This table holds surface energy, electron affinity and minimum direct gap for 13 films with (110) faces that contain bromine. The calculations used PBEsol as implemented in VASP 6.6.1.

| crystal | crystal structure | film | surface energy (J/m²) | electron affinity (eV) | minimum direct gap (eV) |
|---|---|---|---|---|---|
| Cs2SnI4Br2(110) | Imm2 | 13.2 Å | 0.1 | 5.150 | 0.539 |
| Ti2SnBrN3(110) | P4/mmm | 4.3 Å | 0.0 | 4.904 | 0.425 |
| AgBr(110) | rock salt | 14.0 Å | 0.4 | 4.767 | 0.690 |
| Ag3IBr2(110) | I4/mmm | 8.7 Å | 0.2 | 4.401 | 1.605 |
| Cs2TiBr2Cl4(110) | Imm2 | 12.0 Å | 0.1 | 4.370 | 1.814 |
| In2IBr(110) | Amm2 | 9.8 Å | 0.1 | 3.567 | 1.413 |
| CuBr(110) | zinc blende | 4.0 Å | 0.1 | 3.226 | 1.449 |
| TlBr(110) | rock salt | 13.9 Å | 0.2 | 2.957 | 2.356 |
| CaBrCl(110) | P2/m | 3.5 Å | 0.3 | 2.286 | 4.171 |
| NaBr(110) | rock salt | 4.2 Å | 0.3 | 2.266 | 3.933 |
| Rb2IBr(110) | P4/mmm | 10.6 Å | 0.1 | 1.681 | 4.029 |
| RbBr(110) | CsCl type | 11.5 Å | 0.2 | 1.560 | 3.699 |
| CsBr(110) | CsCl type | 18.0 Å | 0.2 | 1.254 | 3.979 |

Of all crystals here, CaBrCl(110) has the largest minimum direct gap (4.171 eV) and Ti2SnBrN3(110) the smallest minimum direct gap (0.425 eV). In most cases, the crystal with the larger minimum direct gap has the smaller electron affinity. CaBrCl(110) is an exception. Its minimum direct gap is larger than that of RbBr(110) (4.171 eV against 3.699 eV), but its electron affinity is larger (2.286 eV against 1.560 eV). A further case is Ag3IBr2(110) against In2IBr(110). With 1.605 eV, Ag3IBr2(110)'s minimum direct gap is larger than the 1.413 eV of In2IBr(110). Even so, Ag3IBr2(110)'s electron affinity of 4.401 eV is larger than the 3.567 eV of In2IBr(110).